Calculated values of Debye temperature, Young's modulus, longitudinal speed of sound and volume per atom for 6 crystals that contain barium follow. Method: PBE. Program: GPAW.

```
crystal             elastic Debye temperature (K)  Young's modulus (GPa)  longitudinal speed of sound (km/s)  volume per atom (Å³)
BaSi2 (P6/mmm)                              242.4                     51                               4.184                  25.6
BaCuRuAs2 (I-4m2)                           220.2                     63                               3.750                  21.7
BaCa2F6 (Immm)                              350.2                     71                               5.199                  16.1
Ba2ZrSnO6 (P4/mmm)                          502.8                    226                               6.389                  14.8
Ba2TiSnO6 (Fm-3m)                           529.8                    237                               6.550                  13.8
BaSrHf2O6 (P4/mmm)                          483.5                    245                               6.160                  14.7
```

Range of the volume per atom: from 13.8 Å³ for Ba2TiSnO6 to 25.6 Å³ for BaSi2. A larger volume per atom mostly goes with a lower Young's modulus in this table. Compare BaSrHf2O6 and Ba2TiSnO6: volume per atom 14.7 Å³ against 13.8 Å³, Young's modulus 245 GPa against 237 GPa. Despite the larger volume per atom, BaSrHf2O6 has the higher Young's modulus. Averaged over the 3 crystals that contain oxygen, the volume per atom is 14.4 Å³. Averaged over the others, it is 21.1 Å³.

PBE usually gives volumes slightly larger than measured, and so densities slightly too low.